# The minimum direct gaps of crystals that contain strontium

Calculations with PBE in Quantum ESPRESSO gave the minimum direct gaps of 7 crystals that contain strontium, which are collected in the table below. Prior to these calculations, PBEsol had been used to relax the crystal structures. The mean atomic mass given in the table was not a result of the calculations but followed from the chemical formula.

| crystal | structure | minimum direct gap (eV) | mean atomic mass (u) |
|---|---|---|---|
| BaSrPdO3 | Imm2 | 0.7 | 63.2 |
| KSr2AsI2 | P-6m2 | 1.1 | 90.5 |
| Ba2SrSn3O9 | P4/mmm | 1.7 | 57.5 |
| BaSrI2F2 | R-3m | 2.7 | 86.1 |
| Sr3HfSnO7 | I4mm | 3.5 | 56.0 |
| SrZrO3 | I4/mcm | 3.8 | 45.4 |
| SrF2 | fluorite | 7.2 | 41.9 |

The mean atomic mass and the minimum direct gap generally moved in opposite directions: a higher mean atomic mass mostly went with a smaller minimum direct gap. Compared with BaSrPdO3, KSr2AsI2 had a higher mean atomic mass, 90.5 u against 63.2 u, and yet a larger minimum direct gap, 1.1 eV against 0.7 eV, contrary to the tendency. The minimum direct gap ranged from 0.7 eV for BaSrPdO3 to 7.2 eV for SrF2. The 3 crystals that contain barium had a mean minimum direct gap of 1.7 eV, compared with 3.9 eV for the others. Whether every one of these crystals could be synthesised was not addressed by the calculations. Some were known only as hypothetical structures.